Films that contain cobalt compared by density of states near the Fermi level and net spin moment per atom

For 9 films that contain cobalt we calculated the density of states near the Fermi level and net spin moment per atom with LDA, running GPAW, and the results are summarised below. All structures were relaxed with PBE before these calculations.

<table>
<tr><th>crystal</th><th>crystal structure</th><th>film</th><th>DOS within 0.2 eV of the Fermi level (states/eV per atom)</th><th>net moment per atom (μB)</th></tr>
<tr><td>CoCu2(0001)</td><td>–</td><td>13 Å, Cu at the surface</td><td>0.96</td><td>0.5</td></tr>
<tr><td>Co9Cu(010)</td><td>Amm2</td><td>12.5 Å</td><td>0.98</td><td>1.5</td></tr>
<tr><td>CoAg(11-20)</td><td>WC type</td><td>6.8 Å</td><td>1.25</td><td>0.9</td></tr>
<tr><td>FeCo(11-20)</td><td>R-3m</td><td>8.9 Å</td><td>1.32</td><td>2.1</td></tr>
<tr><td>CoCuAg(0001)</td><td>–</td><td>13 Å, Ag at the surface</td><td>0.91</td><td>0.5</td></tr>
<tr><td>ZrCoH3(100)</td><td>Cmcm</td><td>5.3 Å</td><td>0.51</td><td>0.1</td></tr>
<tr><td>CoGe(110)</td><td>CsCl type</td><td>10.4 Å</td><td>0.81</td><td>0.2</td></tr>
<tr><td>CoNi2Ge3(010)</td><td>–</td><td>10 Å, Co at the surface</td><td>0.58</td><td>0.0</td></tr>
<tr><td>TiFeCo2(110)</td><td>–</td><td>8 Å, Ti at the surface</td><td>0.86</td><td>1.1</td></tr>
</table>

At the top end, FeCo(11-20) reaches a density of states near the Fermi level of 1.32 states/eV per atom, and at the bottom end ZrCoH3(100) has 0.51 states/eV per atom. On the whole, the net spin moment per atom is larger where the density of states near the Fermi level is higher. One exception is CoCu2(0001), whose density of states near the Fermi level of 0.96 states/eV per atom is higher than the 0.86 states/eV per atom of TiFeCo2(110), whilst its net spin moment per atom, 0.5 μB, is smaller than 1.1 μB.